## A comparison of elastic constant C44, shear modulus and Poisson's ratio across crystals that contain germanium

This section turns to 10 crystals that contain germanium, whose elastic constant C44, shear modulus and Poisson's ratio were computed with PET-MAD-S 1.6 as implemented in UPET and are listed in the table that follows. Whether all of these crystals can be prepared is not something these calculations reveal, and several of them exist so far only on paper.

| crystal | C44 (GPa) | shear modulus (GPa) | Poisson's ratio |
|---|---|---|---|
| CsNaGeH6 (F-43m) | 6.7 | 4.11 | 0.405 |
| Cs2GeSnBr6 (P4/mmm) | 8.1 | 11.47 | 0.280 |
| Li3Ge (Fm-3m) | 43.7 | 23.35 | 0.213 |
| Ge2SeS (R-3m) | 55.0 | 35.82 | 0.242 |
| Si2Ge3Sn (P3m1) | 32.6 | 36.88 | 0.267 |
| MoGePbO6 (P312) | 37.2 | 40.22 | 0.329 |
| TaRuGe (P-6m2) | 29.1 | 50.07 | 0.382 |
| GePbB12 (P4/mmm) | 16.6 | 53.31 | 0.341 |
| Si7Ge3C4 (R3m) | 76.8 | 76.38 | 0.246 |
| AlMo6Ge (Pm-3) | 108.4 | 124.81 | 0.229 |

Looking across the table, the elastic constant C44 is mostly lower where the Poisson's ratio is higher, even if this does not hold for every pair of crystals. An exception can be seen in TaRuGe compared with Cs2GeSnBr6, since TaRuGe has a higher Poisson's ratio (0.382 as opposed to 0.280) but a higher elastic constant C44 (29.1 GPa as opposed to 8.1 GPa). A further exception is found for Si7Ge3C4 and Li3Ge. Of the two, Si7Ge3C4 has the higher Poisson's ratio (0.246 against 0.213), yet its elastic constant C44 of 76.8 GPa is higher than the 43.7 GPa of Li3Ge. Of all the crystals listed, AlMo6Ge shows the highest elastic constant C44 (108.4 GPa), while the lowest elastic constant C44 belongs to CsNaGeH6 (6.7 GPa).